For this exercise, 15 crystals of space group R-3m were calculated with PBE in VASP 6.6.1, and the table gives their volume per atom and density. The mean atomic mass is taken from the formula, not computed in the calculations.

| crystal | volume per atom (Å³) | mean atomic mass (u) | density (g/cm³) |
|---|---|---|---|
| Ni3Cu3Sn2 | 13.75 | 75.5 | 9.1 |
| HfNbV4 | 15.77 | 79.2 | 8.3 |
| PtPbH6 | 10.54 | 51.0 | 8.0 |
| NbCr | 15.36 | 72.5 | 7.8 |
| Pb7Se3S4 | 28.33 | 129.7 | 7.6 |
| Cd7Te6Se | 27.98 | 116.5 | 6.9 |
| Cd4Te3Se | 27.51 | 113.9 | 6.9 |
| Zn2Ni3O5 | 9.58 | 38.7 | 6.7 |
| MgPbSe2 | 25.39 | 97.4 | 6.4 |
| CrMoB4 | 8.53 | 31.9 | 6.2 |
| Zr3Ge3N8 | 12.16 | 43.1 | 5.9 |
| Sc3Al2N5 | 10.31 | 25.9 | 4.2 |
| Si5CN8 | 8.12 | 18.9 | 3.9 |
| Si3Ge2 | 21.78 | 45.9 | 3.5 |
| Mg2AsCl | 22.01 | 39.7 | 3.0 |

On the whole, a higher mean atomic mass goes with a larger volume per atom in this table. Check Ni3Cu3Sn2 and Mg2AsCl for yourself. Ni3Cu3Sn2 has the higher mean atomic mass (75.5 u, against 39.7 u for Mg2AsCl), yet its volume per atom (13.75 Å³) is smaller than that of Mg2AsCl (22.01 Å³). The largest volume per atom in the table is that of Pb7Se3S4, at 28.33 Å³. At the other end stands Si5CN8, with 8.12 Å³.